Density, mean nearest-neighbour distance and formation energy across crystals that contain nitrogen

For this table we took 10 crystals that contain nitrogen and ran PBE calculations in VASP to get their density, mean nearest-neighbour distance and formation energy.

<table>
<tr><th>crystal</th><th>structure</th><th>density (g/cm³)</th><th>mean nearest-neighbour distance (Å)</th><th>formation energy (eV/atom)</th></tr>
<tr><td>Y3Sc2AlN6</td><td>P2/m</td><td>5.10</td><td>2.28</td><td>-1.56</td></tr>
<tr><td>Ga3As2N</td><td>Cm</td><td>5.39</td><td>2.19</td><td>-0.16</td></tr>
<tr><td>YAl3Ga2N6</td><td>Cm</td><td>4.48</td><td>1.94</td><td>-1.01</td></tr>
<tr><td>Hf3Si4N7</td><td>Immm</td><td>8.91</td><td>1.97</td><td>-0.47</td></tr>
<tr><td>YAl3N4</td><td>Cm</td><td>3.77</td><td>1.94</td><td>-1.25</td></tr>
<tr><td>Co4N</td><td>P-43m</td><td>7.93</td><td>1.76</td><td>0.27</td></tr>
<tr><td>YSc3GaN5</td><td>R3m</td><td>5.11</td><td>2.26</td><td>-1.44</td></tr>
<tr><td>Al2Ga3InN6</td><td>P3m1</td><td>5.30</td><td>1.95</td><td>-0.63</td></tr>
<tr><td>Na6AsN</td><td>P-6m2</td><td>2.18</td><td>2.68</td><td>0.00</td></tr>
<tr><td>Sc5In2N7</td><td>R-3m</td><td>5.48</td><td>2.28</td><td>-1.27</td></tr>
</table>

Put side by side, formation energy and density showed no clear relation for these crystals. Of all the crystals, Hf3Si4N7 had the highest density, 8.91 g/cm³, and Na6AsN had the lowest density, 2.18 g/cm³.